Using VASP 6.6.1 with r2SCAN+D3(BJ), the density, band gap and lattice parameter a of 6 crystals of space group R-3m that contain indium were calculated, and they are listed in the following table. The mean atomic mass was not calculated with the method above. It follows from the chemical formula.

| crystal | density (g/cm³) | band gap (eV) | mean atomic mass (u) | a (Å) |
|---|---|---|---|---|
| In2S3 | 4.83 | 1.0 | 65.16 | 3.8001 |
| In2Se3 | 6.09 | 0.3 | 93.31 | 3.9600 |
| In | 7.26 | 0.0 | 114.82 | 3.5664 |
| InTe | 5.58 | 0.6 | 121.21 | 4.3224 |
| InBi3Se6 | 7.18 | 0.8 | 121.56 | 4.0962 |
| In2Te3 | 6.59 | 0.0 | 122.49 | 4.2706 |

The lattice parameter a of InTe, 4.3224 Å, is the largest value in the table, and that of In, 3.5664 Å, is the smallest. As a tendency, the lattice parameter a increases with the mean atomic mass, so crystals with a higher mean atomic mass mostly show a larger lattice parameter a. The tendency does not hold for In and In2S3. Although the mean atomic mass of In is higher (114.82 u against 65.16 u), its lattice parameter a is smaller (3.5664 Å against 3.8001 Å). For In2S3 3.8001 Å, In2Se3 3.9600 Å, In2Te3 4.2706 Å, one element goes down its group from crystal to crystal, and each step raises the lattice parameter a.